None of the numbers in this table were measured. They are the band gaps of 8 crystals of space group Pbam, computed with PBEsol in GPAW 26.7.0. The mean atomic mass in the table is not a result of the calculations. It follows directly from the chemical formula.

| crystal | mean atomic mass (u) | band gap (eV) |
|---|---|---|
| Na2MnCl4 | 34.7 | 1.781 |
| Al4Bi2O9 | 44.7 | 2.665 |
| Ta2S5 | 74.6 | 0.553 |
| Na2CdCl4 | 42.9 | 3.655 |
| Ta2Se5 | 108.1 | 0.193 |
| Ta2O5 | 63.1 | 2.923 |
| Sr2PbO4 | 63.8 | 1.506 |
| Ta2Pt3Se8 | 121.5 | 0.529 |

Crystals with a higher mean atomic mass tend to have a smaller band gap. Compare Ta2O5 and Na2MnCl4: the mean atomic mass is higher for Ta2O5 (63.1 u, against 34.7 u), while the band gap is larger (2.923 eV, against 1.781 eV).